Here we look at 8 films that contain nitrogen. Their surface energy and mean nearest-neighbour distance were calculated with PET-MAD-S 1.6 in UPET 0.3.1 and are given in the table.

| crystal | crystal structure | film | surface energy (J/m²) | mean nearest-neighbour distance (Å) |
|---|---|---|---|---|
| ZrTi5N6(100) | C2/m | 12.8 Å | 1.610 | 2.092 |
| Nb2V2CN3(010) | Cm | 4.6 Å | 2.831 | 1.990 |
| Zr2HfN3(100) | C2/m | 6.9 Å | 1.446 | 2.216 |
| Sc3In2N5(110) | I4/mmm | 6.9 Å | 1.183 | 2.226 |
| Ta2NbN3(10-10) | P-62m | 4.5 Å | 3.278 | 1.999 |
| ZrTaCN(110) | P4/mmm | 6.7 Å | 1.461 | 2.199 |
| YScN2(110) | P4/mmm | 7.1 Å | 1.148 | 2.269 |
| YScAlN3(11-20) | P3m1 | 6.4 Å | 2.005 | 2.007 |

The largest mean nearest-neighbour distance belongs to YScN2(110) (2.269 Å). The smallest mean nearest-neighbour distance belongs to Nb2V2CN3(010) (1.990 Å). On the whole, the mean nearest-neighbour distance goes down as the surface energy goes up: where the surface energy is higher, the mean nearest-neighbour distance tends to be smaller. Ta2NbN3(10-10) and Nb2V2CN3(010) go against this. Although Ta2NbN3(10-10) has the higher surface energy of the two, 3.278 J/m² against 2.831 J/m², its mean nearest-neighbour distance is larger, 1.999 Å against 1.990 Å.